**Table of calculated minimum optical phonon frequency and effective hole mass for crystals of space group Amm2**

This section reports calculated minimum optical phonon frequency and effective hole mass for 10 crystals of space group Amm2. All values were obtained with PBE as implemented in VASP.

| crystal | min. optical phonon at Γ (cm⁻¹) | hole mass (mₑ) |
|---|---|---|
| ScNbSn2O6 | 64.49 | 0.6 |
| BaSrTi2O6 | −53.80 | 1.3 |
| Ca2ZrTiO6 | −74.57 | 1.7 |
| PbTiO3 | 61.24 | 0.5 |
| Sr2ZrTiO6 | −257.31 | 1.4 |
| GePN3 | −37.81 | 0.9 |
| CsLiTa2O6 | −181.41 | 1.7 |
| Al4SbAs3 | 56.38 | 0.2 |
| TiGeO3 | −167.15 | 0.8 |
| Ga4AsP3 | 71.13 | 0.2 |

As a rule, the crystals whose minimum optical phonon frequency is higher are those whose effective hole mass is smaller. The tendency is not without exceptions. Not every pair follows the trend, however. ScNbSn2O6 has a higher minimum optical phonon frequency than Al4SbAs3, with 64.49 cm⁻¹ compared with 56.38 cm⁻¹, but its effective hole mass of 0.6 mₑ is larger than the 0.2 mₑ of Al4SbAs3. The tendency likewise fails for BaSrTi2O6 relative to TiGeO3. With values of −53.80 cm⁻¹ and −167.15 cm⁻¹, the minimum optical phonon frequency of BaSrTi2O6 is higher, whereas its effective hole mass (1.3 mₑ) is larger than that of TiGeO3 (0.8 mₑ). Dividing the table into the 7 crystals that contain oxygen and the remainder gives mean effective hole masses of 1.1 mₑ and 0.4 mₑ, respectively.

By convention, imaginary phonon frequencies appear in the table below as negative values, and a structure with such a mode is not stable in this form.